Listed below are the Fermi velocity and formation energy of 7 crystals that contain copper. All values are calculated, with PBEsol as the method and Quantum ESPRESSO as the program.

```
crystal  structure  mean Fermi velocity (×10⁵ m/s)  formation energy (eV/atom)
CuPtSn2      P-3m1                           9.475                     -0.3493
YCu      CsCl type                           5.887                     -0.2266
In2Cu         C2/m                          10.689                      0.0977
CuAu2Sn       P4mm                           9.526                     -0.0379
CuScO2      P4/mmm                           5.414                     -1.9030
Ti2CuPt       P4mm                           3.441                     -0.4977
TiCu        P4/mmm                           3.848                     -0.0669
```

The Fermi velocity ranges from 3.441 ×10⁵ m/s for Ti2CuPt to 10.689 ×10⁵ m/s for In2Cu. Where the formation energy is higher, the Fermi velocity is usually higher too. The comparison of TiCu with CuPtSn2 runs against this tendency. Although the formation energy of TiCu is higher, at -0.0669 eV/atom compared with -0.3493 eV/atom, its Fermi velocity of 3.848 ×10⁵ m/s is lower than the 9.475 ×10⁵ m/s of CuPtSn2.